### Crystals of space group P6_3mc: volume per atom and density

Here are 8 crystals of space group P6_3mc with their volume per atom and density. These values come from PET-OMat-S+D3(BJ) calculations run in UPET 0.3.1. Keep in mind that the mean atomic mass comes from the formula, not from the calculations.

```
crystal   volume per atom (Å³)  density (g/cm³)  mean atomic mass (u)
HgSe                      29.5              7.9                139.78
HgS                       26.0              7.4                116.33
InSe                      29.4              5.5                 96.90
Ga4SbAs3                  24.3              5.3                 78.18
GaS                       21.4              3.9                 50.89
GeC                       11.9              5.9                 42.32
Al2SeS                    23.0              3.0                 41.25
NaFeN                     12.5              4.1                 30.95
```

In this set, HgSe has the largest volume per atom, 29.5 Å³, and GeC the smallest, 11.9 Å³. On the whole, volume per atom and mean atomic mass rise together here. Where the volume per atom is larger, the mean atomic mass is usually higher as well. Compare InSe with HgS. Although InSe has the larger volume per atom, 29.4 Å³ against 26.0 Å³, its mean atomic mass of 96.90 u is lower than that of HgS, 116.33 u. Splitting the table helps here: 3 crystals contain selenium, with a mean volume per atom of 27.3 Å³, while the others average 19.2 Å³.